## Maximum atomic spin moments in a set of crystals of space group P-3m1

The following table holds calculated values. It gives the maximum atomic spin moments for 9 crystals of space group P-3m1. The calculations used r2SCAN in VASP. All structures had already been relaxed with PBE. This is a different method from the one used for the values. The column for mean atomic mass needs no calculation. It is taken from the chemical formula.

```
crystal     max. spin moment of an atom (μB)  mean atomic mass (u)
CrAuTe2                                 3.57                   126
CrAuSe2                                 3.31                   102
Mn2CdTe3                                4.36                   101
CrAuS2                                  3.07                    78
ScFeAu2O4                               4.11                    70
SrMn2As2                                4.07                    69
Mn9AgIr2N3                              3.50                    69
Mn9Ag2IrN3                              3.60                    63
Ba2MnSnO6                               2.90                    54
```

Knowing the maximum atomic spin moment of a crystal here says little about its mean atomic mass. Going down the group in CrAuS2 3.07 μB, CrAuSe2 3.31 μB, CrAuTe2 3.57 μB, the maximum atomic spin moment increases step by step.

Whether each of these crystals can be made is not shown by these calculations. Some have so far existed only on paper.